# Table of substitution energy and distance to the site's neighbours for platinum-doped crystals

This section collects substitution energy and distance to the site's neighbours for 15 platinum-doped crystals. All values are my own MACE-MPA-0 results from MACE.

| crystal | crystal structure | defect | substitution energy (eV) | mean distance to neighbours (Å) |
|---|---|---|---|---|
| Al2Cu | I4/mcm | Pt-doped, cell of 24 atoms | −1.9 | 2.5988 |
| Ni4W | I4/m | Pt-doped, cell of 30 atoms | −0.3 | 2.6119 |
| Al10CoMo | R-3 | Pt-doped, cell of 48 atoms | −1.0 | 2.7914 |
| Os | hcp | Pt-doped, cell of 36 atoms | 0.3 | 2.7444 |
| FeNi3 | I4/mmm | Pt-doped, cell of 32 atoms | −0.2 | 2.5685 |
| KAgMo2C2 | P-6m2 | Pt-doped, cell of 24 atoms | −1.0 | 3.0149 |
| AgPd2Sn | P4/mmm | Pt-doped, cell of 32 atoms | 0.1 | 2.8754 |
| Ru | fcc | Pt-doped, cell of 27 atoms | −0.3 | 2.7469 |
| Nb3Au | Pm-3n | Pt-doped, cell of 32 atoms | −1.4 | 2.9054 |
| HfFe2 | cubic Laves | Pt-doped, cell of 24 atoms | −0.7 | 2.5827 |
| Ge3N4 | Fd-3m | Pt-doped, cell of 28 atoms | 2.1 | 2.0645 |
| LiPd2Sn | Heusler | Pt-doped, cell of 32 atoms | 0.0 | 2.7448 |
| HfCo2 | cubic Laves | Pt-doped, cell of 24 atoms | −0.9 | 2.5468 |
| ScAuGe | P6_3mc | Pt-doped, cell of 36 atoms | −1.1 | 2.6764 |
| Al6CoCu2Ag | P3m1 | Pt-doped, cell of 30 atoms | −2.2 | 2.6921 |

The substitution energy and the distance to the site's neighbours do not follow each other in any clear way here.